### Elemental crystals: calculated elastic constant C11 and mean nearest-neighbour distance

For 15 elemental crystals, the table lists the elastic constant C11 and mean nearest-neighbour distance as computed with PET-OMat-S. I ran all calculations in UPET 0.3.1.

```json
[
  {"crystal": "Fe (hcp)", "C11 (GPa)": 406.8, "mean nearest-neighbour distance (Å)": 2.407},
  {"crystal": "Co (fcc)", "C11 (GPa)": 240.7, "mean nearest-neighbour distance (Å)": 2.486},
  {"crystal": "Nb (P6/mmm)", "C11 (GPa)": 216.3, "mean nearest-neighbour distance (Å)": 2.697},
  {"crystal": "Si (Pm-3m)", "C11 (GPa)": 209.5, "mean nearest-neighbour distance (Å)": 2.527},
  {"crystal": "Hf (hcp)", "C11 (GPa)": 181.1, "mean nearest-neighbour distance (Å)": 3.132},
  {"crystal": "Cu (fcc)", "C11 (GPa)": 177.9, "mean nearest-neighbour distance (Å)": 2.554},
  {"crystal": "Ge (Pm-3m)", "C11 (GPa)": 175.2, "mean nearest-neighbour distance (Å)": 2.703},
  {"crystal": "Cu (bcc)", "C11 (GPa)": 135.3, "mean nearest-neighbour distance (Å)": 2.487},
  {"crystal": "Pa (I4/mmm)", "C11 (GPa)": 118.0, "mean nearest-neighbour distance (Å)": 3.150},
  {"crystal": "Sc (hcp)", "C11 (GPa)": 79.3, "mean nearest-neighbour distance (Å)": 3.209},
  {"crystal": "Er (fcc)", "C11 (GPa)": 51.7, "mean nearest-neighbour distance (Å)": 3.504},
  {"crystal": "Mg (fcc)", "C11 (GPa)": 35.0, "mean nearest-neighbour distance (Å)": 3.185},
  {"crystal": "Tl (bcc)", "C11 (GPa)": 32.7, "mean nearest-neighbour distance (Å)": 3.442},
  {"crystal": "Ac (fcc)", "C11 (GPa)": 22.4, "mean nearest-neighbour distance (Å)": 4.006},
  {"crystal": "Rb (fcc)", "C11 (GPa)": 4.8, "mean nearest-neighbour distance (Å)": 5.056}
]
```

Rb shows the largest mean nearest-neighbour distance in the table, 5.056 Å, while Fe shows the smallest, 2.407 Å. Crystals with a larger mean nearest-neighbour distance tend to have a lower elastic constant C11. An exception is found for Nb and Cu (bcc): the mean nearest-neighbour distance of Nb is larger (2.697 Å against 2.487 Å), yet its elastic constant C11 is higher (216.3 GPa against 135.3 GPa).